For 7 crystals of four elements, the band gaps were calculated with HSE06@PBE using GPAW 26.7.0. The results are tabulated below. All structures were taken from prior relaxations with PBEsol. Unlike the other columns, the mean atomic mass came from the formula rather than from the calculations.

```
crystal     structure  band gap (eV)  mean atomic mass (u)
ZnAl2SiN4          Pm            4.0                    25
YAl2GaN4           Cm            3.4                    34
Al2GaAs2P          P1            2.0                    51
AlBSbAs           R3m            1.3                    59
RbYMg4Sb4        P2/m            0.9                    76
Ba3Na3BiP2        P-6            1.1                    84
GaInTl2Se4      I-42m            0.9                   114
```

The band gap mostly fell as the mean atomic mass rose across the table. Ba3Na3BiP2 and RbYMg4Sb4 went against this tendency. Ba3Na3BiP2 had the higher mean atomic mass (84 u against 76 u), yet its band gap (1.1 eV) was larger than that of RbYMg4Sb4 (0.9 eV). Averaged over the 4 crystals that contain aluminium, the band gap was 2.7 eV, against 1.0 eV for the rest.